# Calculated values of lattice parameter a and density of states near the Fermi level across crystals of space group Fm-3m that contain oxygen

What follows is a table of lattice parameter a and density of states near the Fermi level for 14 crystals of space group Fm-3m that contain oxygen, computed with VASP at the PBEsol level.

```
crystal    a (Å)  DOS within 0.2 eV of the Fermi level (states/eV per atom)
Ba2FeMoO6  8.043                                                       0.19
Sr2FeWO6   7.900                                                       0.20
SrMn2PbO6  7.613                                                       0.21
Ba2TiNbO6  8.069                                                       0.22
La2TiCoO6  7.690                                                       0.22
BaCaNb2O6  8.056                                                       0.25
Sr2CuBiO6  8.038                                                       0.26
TaRuSn2O6  7.932                                                       0.35
ZrNbPb2O6  8.182                                                       0.37
TiRePb2O6  7.894                                                       0.44
ReWPb2O6   7.963                                                       0.45
NaScTa2O6  7.905                                                       0.53
CoPb2TeO6  7.937                                                       0.66
SrInPb2O6  8.608                                                       1.03
```

In this table, the lattice parameter a and the density of states near the Fermi level show no clear relation to each other. Sr2FeWO6 and CoPb2TeO6 have nearly the same lattice parameter a, 7.900 Å and 7.937 Å, but clearly different densities of states near the Fermi level, 0.20 states/eV per atom and 0.66 states/eV per atom.